## Crystals of space group P3m1: band gap and effective hole mass

This table covers 15 crystals of space group P3m1. Its columns give the band gap and effective hole mass. The numbers come from rev-vdW-DF2 calculations run in CP2K.

\begin{tabular}{lrr}
\hline
crystal & band gap (eV) & hole mass (mₑ) \\
\hline
HfSiC2 & 1.1 & 1.081 \\
ScCuS2 & 0.9 & 0.488 \\
WSeS & 0.7 & 0.946 \\
SrAlGeH & 0.7 & 1.170 \\
ScGe2SbS5 & 0.7 & 0.783 \\
SrAlSiH & 0.6 & 0.906 \\
ScGe2SbSe5 & 0.6 & 0.461 \\
W2Mo2Te5Se3 & 0.5 & 1.533 \\
GeBi3SbS7 & 0.5 & 0.322 \\
W2Mo2Te7Se & 0.5 & 1.234 \\
ScGe2SbTe5 & 0.4 & 0.130 \\
Zr3Hf2Se3S7 & 0.4 & 0.310 \\
HfSn2Se3S3 & 0.4 & 0.279 \\
GeBi3SbTe7 & 0.4 & 0.093 \\
GeBi2Sb2Te7 & 0.3 & 0.074 \\
\hline
\end{tabular}

Which crystal has the largest effective hole mass? The answer is W2Mo2Te5Se3, with 1.533 mₑ. The smallest effective hole mass is found for GeBi2Sb2Te7, with 0.074 mₑ. The band gap and the effective hole mass tend to move together. Where the band gap is larger, the effective hole mass is usually larger too. A few crystals may not follow this. Be careful with this trend. For ScCuS2, the band gap is 0.9 eV and the effective hole mass is 0.488 mₑ. For W2Mo2Te5Se3, the band gap is 0.5 eV and the effective hole mass is 1.533 mₑ. Here the larger band gap comes with an effective hole mass that is smaller. ScGe2SbS5 and W2Mo2Te7Se give a further exception. Look first at the band gap. ScGe2SbS5 has 0.7 eV, and W2Mo2Te7Se has 0.5 eV. Now look at the effective hole mass. ScGe2SbS5 has 0.783 mₑ, and W2Mo2Te7Se has 1.234 mₑ. So the effective hole mass of ScGe2SbS5 is smaller, even though its band gap is larger. Some crystals contain tungsten. There are 3 of them. On average, their effective hole mass is 1.238 mₑ. For the others, the average is 0.508 mₑ.